# Point defects in crystals that contain selenium compared by distance to the site's neighbours, maximum gap near the Fermi level and maximum atomic spin moment

Here we give calculated distance to the site's neighbours, maximum gap near the Fermi level and maximum atomic spin moment for 12 point defects in crystals that contain selenium. All values come from PBE runs in GPAW 26.7.0.

```
crystal   crystal structure                                                            defect  mean distance to neighbours (Å)  max. gap near the Fermi level (eV)  max. spin moment of an atom (μB)
MoSe2                     –                                                   14.3% Fe, sheet                            2.431                                0.27                              1.52
Ga2HgSe4                I-4                                                            10% Ti                            2.469                                1.02                              0.60
W2MoSeS5                  –                                 Br-doped, sheet, cell of 27 atoms                            2.699                                1.24                              0.36
Ge2Se3S                  C2  P-doped, +2% biaxial strain in the (100) plane, cell of 36 atoms                            2.363                                1.12                              0.28
Li4SeS                 R-3m                                                            25% As                            2.607                                1.94                              0.24
GeSe                      –                                 Sb-doped, sheet, cell of 32 atoms                            2.689                                1.25                              0.20
GeSeS                    Cc                                                            25% Ga                            2.400                                1.43                              0.19
Al2TeSe                   –                                 As-doped, sheet, cell of 36 atoms                            2.421                                1.18                              0.18
Ga2SeS                    –                                 As-doped, sheet, cell of 32 atoms                            2.437                                1.38                              0.16
GaSe                      –                                                   5.56% As, sheet                            2.444                                1.24                              0.16
ZnSe                  I-4m2                   6.25% In, −1% biaxial strain in the (001) plane                            2.722                                0.90                              0.14
MoSeS                     –                                 Ta-doped, sheet, cell of 36 atoms                            2.522                                1.23                              0.09
```

- Of all entries, MoSe2 with 14.3% Fe has the largest maximum atomic spin moment, at 1.52 μB, and Ta-doped MoSeS the smallest, at 0.09 μB.
- Here the maximum gap near the Fermi level does not follow the maximum atomic spin moment in any obvious way.
- Averaged over the 3 entries that contain molybdenum, the maximum atomic spin moment is 0.66 μB. For the rest it is 0.24 μB.